**Point defects in crystals that contain indium: outward shift of the neighbours and maximum shift of a host atom**

Calculations with PET-OMAD-S+D3(BJ), performed in UPET, provide the outward shift of the neighbours and maximum shift of a host atom of the 14 point defects in crystals that contain indium tabulated below.

<table>
<tr><th>crystal</th><th>crystal structure</th><th>defect</th><th>mean outward shift of neighbours (Å)</th><th>max. shift of a host atom (Å)</th></tr>
<tr><td>ScInN2</td><td>R-3m</td><td>N vacancy (next to 6 In), cell of 31 atoms</td><td>0.00</td><td>0.01</td></tr>
<tr><td>AlGaInP3</td><td>Imm2</td><td>In-on-Ga antisite, cell of 30 atoms</td><td>0.15</td><td>0.16</td></tr>
<tr><td>GaInS2</td><td>P-3m1</td><td>Ga-on-In antisite, +0.75% biaxial strain in the (0001) plane, cell of 32 atoms</td><td>-0.15</td><td>0.17</td></tr>
<tr><td>In3SbP2</td><td>I-4m2</td><td>Sb-on-P antisite, cell of 30 atoms</td><td>0.21</td><td>0.26</td></tr>
<tr><td>GaInN2</td><td>R3m</td><td>N vacancy (next to 3 Ga and 1 In), cell of 27 atoms</td><td>0.01</td><td>0.33</td></tr>
<tr><td>In4Se3S</td><td>P3m1</td><td>Se vacancy (site 2 of 3), cell of 31 atoms</td><td>-0.33</td><td>0.34</td></tr>
<tr><td>GaIn5Se5S</td><td>P3m1</td><td>Se vacancy (site 3 of 5), cell of 35 atoms</td><td>-0.39</td><td>0.40</td></tr>
<tr><td>InSbTe2Se</td><td>–</td><td>Te vacancy (next to 3 Sb), sheet, cell of 34 atoms</td><td>-0.07</td><td>0.40</td></tr>
<tr><td>InAgSe2</td><td>I-42d</td><td>In vacancy, cell of 31 atoms</td><td>-0.43</td><td>0.44</td></tr>
<tr><td>InAlSb2</td><td>I-42d</td><td>In vacancy, cell of 31 atoms</td><td>-0.51</td><td>0.52</td></tr>
<tr><td>GaIn3Sb4</td><td>Amm2</td><td>Ga vacancy, cell of 31 atoms</td><td>-0.44</td><td>0.53</td></tr>
<tr><td>In2AsP</td><td>Pmm2</td><td>In vacancy (site 1 of 6), cell of 23 atoms</td><td>-0.64</td><td>0.85</td></tr>
<tr><td>InSe</td><td>R3m</td><td>In vacancy (site 2 of 2), −0.5% biaxial strain in the (0001) plane, cell of 27 atoms</td><td>-0.78</td><td>1.32</td></tr>
<tr><td>Al2GaInSe6</td><td>R3</td><td>Se vacancy (site 1 of 2), cell of 29 atoms</td><td>-0.13</td><td>1.33</td></tr>
</table>

The outward shift of the neighbours ranges from -0.78 Å for the In vacancy in InSe to 0.21 Å for the Sb-on-P antisite in In3SbP2. Crystals with a larger outward shift of the neighbours tend to have a smaller maximum shift of a host atom, although the relation is not strict. Against this tendency, the Se vacancy in Al2GaInSe6 has a larger outward shift of the neighbours than the In vacancy in InAgSe2 (-0.13 Å and -0.43 Å) but a larger maximum shift of a host atom (1.33 Å and 0.44 Å).